Listed here are 11 films that contain indium with their ionisation energy, minimum direct gap and electron affinity, each obtained from an RPBE+D3 calculation in GPAW 26.7.0. Relaxation of the structures had been done with PBEsol before this step.

| crystal | crystal structure | film | ionisation energy (eV) | minimum direct gap (eV) | electron affinity (eV) |
|---|---|---|---|---|---|
| K2In3I5(001) | – | 12 Å, K at the surface | 4.038 | 2.144 | 1.91 |
| In2SbP(110) | – | 8 Å, Sb at the surface | 4.143 | 0.795 | 3.57 |
| GaInSbN(11-20) | P3m1 | 7.7 Å | 4.292 | 0.383 | 4.07 |
| GaIn2Sb3(11-20) | P3m1 | 9.0 Å | 4.324 | 0.990 | 3.52 |
| In3Tl2I5(001) | – | 12 Å, Tl at the surface | 4.681 | 1.652 | 3.10 |
| InAs(110) | zinc blende | 6.5 Å | 4.798 | 0.957 | 4.35 |
| InI(001) | – | 12 Å, In at the surface | 4.812 | 1.543 | 3.27 |
| GaInAsN(11-20) | P3m1 | 7.5 Å | 4.973 | 0.668 | 4.31 |
| In3Au2I5(001) | – | 12 Å, Au at the surface | 5.129 | 1.296 | 3.96 |
| InP(110) | – | 8 Å, P at the surface | 5.161 | 1.397 | 3.76 |
| Al2In2PN3(010) | Cm | 3.5 Å | 5.529 | 2.438 | 3.29 |

As a rule, a larger minimum direct gap goes along with a smaller electron affinity in this table. The trend does not hold for InAs(110) and GaInSbN(11-20). Although InAs(110) has the larger minimum direct gap (0.957 eV against 0.383 eV), its electron affinity is larger: 4.35 eV against 4.07 eV. In3Au2I5(001) and In2SbP(110) also go against the tendency. Although the minimum direct gap of In3Au2I5(001) is larger (1.296 eV against 0.795 eV), its electron affinity of 3.96 eV is larger than the 3.57 eV found for In2SbP(110).